Computed density, phonon-limited resistivity at 300 K, formation energy and electron–phonon coupling constant for crystals of two elements

Below are the density, phonon-limited resistivity at 300 K, formation energy and electron–phonon coupling constant of 9 crystals of two elements. All values come from calculations with r2SCAN in the unnamed code.

| crystal | structure | density (g/cm³) | resistivity from phonons at 300 K (μΩ cm) | formation energy (eV/atom) | electron–phonon coupling λ |
|---|---|---|---|---|---|
| HfN | rock salt | 13.80 | 15.75 | -1.88 | 0.97 |
| Nb2N | P-31m | 8.21 | 32.88 | -1.06 | 0.45 |
| NbB | Cmcm | 7.54 | 9.73 | -0.85 | 0.25 |
| LaPt5 | P6/mmm | 16.52 | 22.98 | -0.83 | 0.46 |
| SnAs | rock salt | 6.77 | 9.36 | -0.06 | 0.55 |
| AlRu5 | P-62m | 10.83 | 66.46 | -0.05 | 1.05 |
| NbW | Cmmm | 13.71 | 5.30 | -0.04 | 0.30 |
| Ag3Pt | P6_3/mmc | 12.91 | 2.85 | 0.00 | 0.11 |
| CuRu3 | P-6m2 | 11.52 | 10.35 | 0.12 | 0.39 |

The highest phonon-limited resistivity at 300 K in the table belongs to AlRu5 (66.46 μΩ cm), the lowest to Ag3Pt (2.85 μΩ cm). Crystals with a higher phonon-limited resistivity at 300 K mostly have a larger electron–phonon coupling constant as well. With a phonon-limited resistivity at 300 K of 32.88 μΩ cm, Nb2N exceeds HfN (15.75 μΩ cm) in this respect, yet the electron–phonon coupling constant of Nb2N, 0.45, is smaller than that of HfN, 0.97.